Values of mean nearest-neighbour distance and band gap were calculated for 12 crystals of space group Imm2 using WC in GPAW 26.7.0 and are tabulated here. The mean atomic mass is computed from the formula and is not an output of the calculations.

```
crystal	mean atomic mass (u)	mean nearest-neighbour distance (Å)	band gap (eV)
GaIn2BiSb2	125	2.763	0.000
ZnCdHgTe3	127	2.723	0.250
GaIn2Sb3	111	2.706	0.000
GaIn2Sb2As	103	2.666	0.000
TaNbP2	84	2.518	0.000
SiSn	73	2.476	0.000
Al3As2P	44	2.402	1.308
SiGe	50	2.381	0.000
B3SbAs2	51	2.094	0.763
Ga3AsN2	52	2.059	0.000
MgZnAl2Ga2O8	29	1.944	3.401
AlB2N3	15	1.614	2.909
```

- There is a positive tendency: where the mean nearest-neighbour distance is larger, the mean atomic mass is usually higher.
- The tendency does not hold for Al3As2P and Ga3AsN2. Although Al3As2P has a larger mean nearest-neighbour distance (2.402 Å against 2.059 Å), its mean atomic mass is lower (44 u against 52 u).
- At 2.763 Å, the mean nearest-neighbour distance of GaIn2BiSb2 is the largest in the set. The mean nearest-neighbour distance of AlB2N3, 1.614 Å, is the smallest.

WC usually gives band gaps that are smaller than measured values.